## Films with (10-10) faces, with maximum atomic spin moment and surface energy

Given below are maximum atomic spin moment and surface energy of 9 films with (10-10) faces, as calculated with LDA using VASP.

| crystal | crystal structure | film | max. spin moment of an atom (μB) | surface energy (J/m²) |
|---|---|---|---|---|
| LiFeS2(10-10) | P-3m1 | 11.6 Å | 0.8 | 0.568 |
| TiFe2(10-10) | P6_3/mmc | 4.0 Å | 1.7 | 3.281 |
| RbFeMo2O8(10-10) | P-3m1 | 9.7 Å | 1.2 | 1.806 |
| NbMnGe(10-10) | P-62m | 11.0 Å | 2.0 | 2.861 |
| NiPd(10-10) | R-3m | 5.3 Å | 0.8 | 2.257 |
| CrSb(10-10) | NiAs type | 10.1 Å | 2.6 | 1.398 |
| CoPd(10-10) | P-3m1 | 9.1 Å | 1.8 | 2.049 |
| SmTe(10-10) | NiAs type | 7.6 Å | 5.6 | 0.680 |
| NiPt(10-10) | R-3m | 4.6 Å | 0.8 | 2.449 |

Knowing the surface energy of a crystal here says little about its maximum atomic spin moment. Of all entries, TiFe2(10-10) has the highest surface energy (3.281 J/m²) and LiFeS2(10-10) the lowest (0.568 J/m²).